**A table of band gap and density for crystals that contain oxygen**

Below are the band gap and density of 14 crystals that contain oxygen, obtained from PBEsol calculations in Quantum ESPRESSO.

```json
[
  {"crystal": "SrZrHfPbO6 (R3m)", "band gap (eV)": 3.589, "density (g/cm³)": 7.7},
  {"crystal": "CaHfAl2O6 (I-42m)", "band gap (eV)": 3.159, "density (g/cm³)": 6.3},
  {"crystal": "LaVO4 (I4_1/amd)", "band gap (eV)": 3.032, "density (g/cm³)": 4.7},
  {"crystal": "Hf2In2O7 (C2/m)", "band gap (eV)": 2.612, "density (g/cm³)": 7.1},
  {"crystal": "RbLaSi2O6 (P4/mmm)", "band gap (eV)": 2.564, "density (g/cm³)": 6.2},
  {"crystal": "HfTiPb2O6 (Amm2)", "band gap (eV)": 2.264, "density (g/cm³)": 9.2},
  {"crystal": "Li7BiO6 (R3)", "band gap (eV)": 2.117, "density (g/cm³)": 4.3},
  {"crystal": "ScNbO4 (I-4m2)", "band gap (eV)": 2.094, "density (g/cm³)": 4.3},
  {"crystal": "Mg2ZnSnO4 (I4mm)", "band gap (eV)": 1.592, "density (g/cm³)": 5.3},
  {"crystal": "ZnSnO3 (Pnma)", "band gap (eV)": 1.276, "density (g/cm³)": 7.0},
  {"crystal": "Sr2NbSbO6 (Pmm2)", "band gap (eV)": 0.583, "density (g/cm³)": 5.1},
  {"crystal": "Sr2Ir2O5 (P4/mmm)", "band gap (eV)": 0.000, "density (g/cm³)": 8.8},
  {"crystal": "Sr2IrO4 (I4/mmm)", "band gap (eV)": 0.000, "density (g/cm³)": 7.5},
  {"crystal": "Sr2CaTa3O9 (P4/mmm)", "band gap (eV)": 0.000, "density (g/cm³)": 7.8}
]
```

The band gap and the density show no clear relation in this table. The 4 crystals that contain hafnium have a mean density of 7.6 g/cm³, the others one of 6.1 g/cm³.